# Computed density, band gap, effective electron mass and mean nearest-neighbour distance, crystals of space group P1 that contain oxygen

This table gives calculated density, band gap, effective electron mass and mean nearest-neighbour distance of 13 crystals of space group P1 that contain oxygen. The calculations were done with PBEsol in the unnamed code.

```
crystal      density (g/cm³)  band gap (eV)  electron mass (mₑ)  mean nearest-neighbour distance (Å)
MgZnSn6O8              5.629           0.93               0.476                               2.0887
Ge3Se4O2               4.638           1.29               0.330                               2.0532
ScGa2InO6              5.480           2.17               0.291                               1.9294
Sc3AlGa4O12            4.665           3.08               0.359                               1.8753
ScAlGa2O6              4.733           3.05               0.346                               1.8561
ZnBe2Cd3O6             6.163           0.67               0.181                               1.8108
LaYSiGeO7              4.704           4.33               0.499                               1.7958
LuScSiGeO7             5.269           4.51               0.487                               1.7644
TiSiGeSnO8             2.917           3.28               1.006                               1.7188
ZrHf2Si3O12            4.303           4.73               0.582                               1.7138
Li8Se3SO16             2.706           4.23               0.877                               1.7014
Ti2Si3SnO12            2.927           3.67               1.294                               1.6818
Zn4AsPH2O10            4.377           2.80               0.388                               1.5601
```

Ti2Si3SnO12 has the largest effective electron mass in the table (1.294 mₑ), and ZnBe2Cd3O6 has the smallest effective electron mass (0.181 mₑ). In general, the effective electron mass decreases as the density increases, though not in every case. MgZnSn6O8 and Ge3Se4O2 go against this. MgZnSn6O8 has the higher density (5.629 g/cm³ against 4.638 g/cm³), yet its effective electron mass, 0.476 mₑ, is larger than that of Ge3Se4O2, 0.330 mₑ. Crystals that contain tin, 3 in number, average 0.925 mₑ in effective electron mass, compared with 0.434 mₑ for the rest.